**Calculated effective hole mass and minimum direct gap of crystals of space group P4/mmm**

Using FLEUR with LDA, the effective hole mass and minimum direct gap were calculated for 8 crystals of space group P4/mmm, and the table below gives the values. Structural relaxation had already been done with PBEsol, and the calculations use those structures. Unlike the other columns, the mean atomic mass is not calculated but follows directly from the formula.

| crystal | hole mass (mₑ) | minimum direct gap (eV) | mean atomic mass (u) |
|---|---|---|---|
| Mg5ZnSe6 | 0.46 | 0.83 | 55.1 |
| Ti2GePbO6 | 0.43 | 1.81 | 47.2 |
| HfTiPb2O6 | 0.43 | 1.62 | 73.7 |
| Cs3I2Br | 1.03 | 3.67 | 122.1 |
| Li2PdBr4 | 1.25 | 0.57 | 62.8 |
| MgZrAl2O6 | 1.73 | 2.65 | 26.5 |
| TiSnPb2O6 | 0.47 | 1.78 | 67.7 |
| Ba2TaGaO6 | 1.43 | 1.63 | 62.1 |

Of all the entries, Cs3I2Br reaches the largest minimum direct gap and Li2PdBr4 the smallest minimum direct gap, at 3.67 eV and 0.57 eV respectively. Comparing effective hole mass with minimum direct gap across the table reveals no clear pattern.